Calculated bulk modulus, minimum optical phonon frequency and volume per atom for crystals that contain silicon

For 14 crystals that contain silicon, the table gives the bulk modulus, minimum optical phonon frequency and volume per atom as calculated with MACE-MPA-0 using MACE 0.3.16.

<table>
<tr><th>crystal</th><th>structure</th><th>bulk modulus (GPa)</th><th>min. optical phonon at Γ (cm⁻¹)</th><th>volume per atom (Å³)</th></tr>
<tr><td>CoSi</td><td>P2_13</td><td>253.90</td><td>175.8</td><td>10.7</td></tr>
<tr><td>W2Mo2Si5Ge3</td><td>Pm</td><td>226.25</td><td>123.8</td><td>14.2</td></tr>
<tr><td>Nb2CuSi2</td><td>Immm</td><td>217.15</td><td>87.0</td><td>14.3</td></tr>
<tr><td>NbSi4C5</td><td>P3m1</td><td>180.39</td><td>89.8</td><td>11.4</td></tr>
<tr><td>Co4IrSi10</td><td>C2/m</td><td>178.23</td><td>79.8</td><td>13.5</td></tr>
<tr><td>CoNi2PtSi4</td><td>Pm</td><td>173.98</td><td>96.4</td><td>12.8</td></tr>
<tr><td>CoPd5Si2Ge</td><td>Pm</td><td>166.65</td><td>74.9</td><td>14.2</td></tr>
<tr><td>ZrTaSi</td><td>Ima2</td><td>161.12</td><td>69.4</td><td>17.7</td></tr>
<tr><td>Ru2SiSn</td><td>P2_1</td><td>157.84</td><td>106.2</td><td>15.5</td></tr>
<tr><td>Pd3PtSiGe3</td><td>Pm</td><td>123.63</td><td>68.0</td><td>16.1</td></tr>
<tr><td>Si14GePb</td><td>P-42m</td><td>77.93</td><td>65.5</td><td>21.7</td></tr>
<tr><td>Si4SnC</td><td>Cm</td><td>70.68</td><td>52.0</td><td>19.8</td></tr>
<tr><td>AlAgSiS4</td><td>I-4</td><td>40.72</td><td>62.3</td><td>22.4</td></tr>
<tr><td>SiGe2Pb3</td><td>P3m1</td><td>37.77</td><td>25.4</td><td>31.3</td></tr>
</table>

- The minimum optical phonon frequency ranges from 25.4 cm⁻¹ for SiGe2Pb3 to 175.8 cm⁻¹ for CoSi.
- Where the minimum optical phonon frequency is higher, the bulk modulus is usually higher as well.
- Ru2SiSn has a higher minimum optical phonon frequency than Co4IrSi10 (106.2 cm⁻¹ against 79.8 cm⁻¹). Its bulk modulus, at 157.84 GPa, is nevertheless lower than the 178.23 GPa of Co4IrSi10.
- Likewise, CoNi2PtSi4 does not follow the tendency relative to Nb2CuSi2. Its minimum optical phonon frequency is higher (96.4 cm⁻¹ against 87.0 cm⁻¹), and its bulk modulus is nevertheless lower (173.98 GPa against 217.15 GPa).

The calculations do not establish that each of these crystals can be made, and some exist only on paper.